## Computed density, lattice parameter b and band gap for a set of crystals of space group Pm that contain nitrogen

The entries of the following table give the density, lattice parameter b and band gap of 8 crystals of space group Pm that contain nitrogen, as computed with LDA in CP2K.

| crystal | density (g/cm³) | b (Å) | band gap (eV) |
|---|---|---|---|
| Si5SnN8 | 3.979 | 2.9690 | 3.58 |
| MgZn2Al2Si3N8 | 4.127 | 3.0278 | 2.36 |
| Al2GaBN4 | 4.273 | 2.9700 | 3.98 |
| Si3GeSn2N8 | 4.939 | 3.0691 | 2.48 |
| Si2Ge3SnN8 | 5.016 | 3.0447 | 2.74 |
| SiGe5N8 | 5.145 | 3.0159 | 3.11 |
| In6As4PN | 5.794 | 4.1119 | 0.00 |
| GaInSb2N4 | 6.256 | 3.3764 | 0.00 |

The density ranges from 3.979 g/cm³ for Si5SnN8 to 6.256 g/cm³ for GaInSb2N4. On the whole, the lattice parameter b follows the density, with crystals of higher density mostly showing a larger lattice parameter b. A counterexample is provided by SiGe5N8, whose density of 5.145 g/cm³ is higher than the 4.939 g/cm³ of Si3GeSn2N8, while its lattice parameter b of 3.0159 Å is smaller than that of Si3GeSn2N8, which is 3.0691 Å. Separating the table into the 5 crystals that contain silicon and the rest gives mean values of the density of 4.641 g/cm³ and 5.441 g/cm³ respectively. With LDA, calculated band gaps tend to come out smaller than measured band gaps. These calculations do not settle whether every crystal listed can be made, and some of them have so far existed only on paper.